## Band gaps computed for a set of crystals that contain oxygen

The band gaps given here for 16 crystals that contain oxygen are results of LAK calculations run in VASP. Structure relaxation had been done separately with PBEsol. Unlike the other columns, the mean atomic mass is not calculated but taken from the formula.

| crystal | structure | band gap (eV) | mean atomic mass (u) |
|---|---|---|---|
| IrO2 | rutile | 0.000 | 74.74 |
| Ba2TiSnO6 | Pmm2 | 2.874 | 53.72 |
| ZrTiGe2O6 | Pmm2 | 1.957 | 38.03 |
| LaMnO3 | cubic perovskite | 0.000 | 48.37 |
| BaSrZrSnO6 | F-43m | 5.365 | 53.09 |
| TiTaO4 | P-4m2 | 0.000 | 48.80 |
| LaYSc2O6 | I-42m | 3.818 | 41.37 |
| MgAl2O4 | spinel | 6.383 | 20.32 |
| SiGeO4 | P2 | 5.034 | 27.45 |
| Ca4Sb2O | I4/mmm | 1.283 | 59.98 |
| LaVPb2O6 | Pmm2 | 1.672 | 70.02 |
| SrSc2HfO6 | R32 | 3.559 | 45.20 |
| SiCO4 | C2 | 5.533 | 17.35 |
| YCuO2 | R-3m | 2.991 | 46.11 |
| LaYGa2O6 | I-42m | 4.260 | 46.33 |
| TiTaO4 | Cmmm | 0.000 | 48.80 |

The mean band gap is 1.208 eV for the 4 crystals that contain titanium and 3.325 eV for the others. Crystals with a larger band gap tend to have a lower mean atomic mass. BaSrZrSnO6 and ZrTiGe2O6 are one exception to this tendency: BaSrZrSnO6 has the larger band gap (5.365 eV against 1.957 eV), yet its mean atomic mass is higher (53.09 u against 38.03 u).